This table presents the volume per atom and band gap of 12 crystals of space group C2/m. The values were computed with PBEsol using CP2K. The column for mean atomic mass follows from the formula of each crystal and does not depend on the calculations. Calculations of this kind do not show whether all of these crystals can be made, and some of them exist only on paper.

```
crystal,volume per atom (Å³),mean atomic mass (u),band gap (eV)
CoNiRu2Si8,13.77,45,0.00
TaP2,15.67,81,0.00
ZrTa2Nb3N6,10.77,68,0.00
TaAs2,17.96,110,0.00
Mo2As3,17.34,83,0.00
Al3Cu,14.95,36,0.00
Li3Al2NiO6,8.23,19,0.34
K2BiSbTe4,36.27,115,0.82
Sr4GeSnO8,14.24,48,2.34
Rb6IBr5,35.88,87,3.61
Sc2O3,11.92,28,3.76
Sc2Si2O7,11.52,23,4.39
```

The volume per atom ranges from 8.23 Å³ for Li3Al2NiO6 to 36.27 Å³ for K2BiSbTe4. As a rule, those crystals whose volume per atom is larger also have a mean atomic mass that is higher. Not every crystal fits. Al3Cu has a larger volume per atom than ZrTa2Nb3N6 (14.95 Å³ against 10.77 Å³), but a lower mean atomic mass (36 u against 68 u).